For 6 crystals that contain selenium, we calculated the effective electron mass, volume per atom, band gap and effective hole mass with PBEsol in CP2K, and the results are gathered in the table below.

```
crystal	electron mass (mₑ)	volume per atom (Å³)	band gap (eV)	hole mass (mₑ)
BaSe2 (I4/mmm)	0.632	33.14	0.8	0.670
SrMgSe2 (P4/mmm)	0.105	26.07	0.8	0.259
Pt2Sn2SeS7 (Cm)	0.426	22.75	0.7	0.668
ZnCdSi2Se6 (R3)	0.077	22.04	0.4	0.851
ScAl2GaSe6 (R3)	0.354	21.91	0.7	0.809
Lu4ZrSe4O4 (C2/m)	0.252	18.45	0.6	0.394
```

There is a general tendency for the volume per atom to be larger in crystals whose band gap is larger. Not every pair follows this. Although ScAl2GaSe6 has a larger band gap than ZnCdSi2Se6 (0.7 eV against 0.4 eV), its volume per atom is smaller (21.91 Å³ against 22.04 Å³).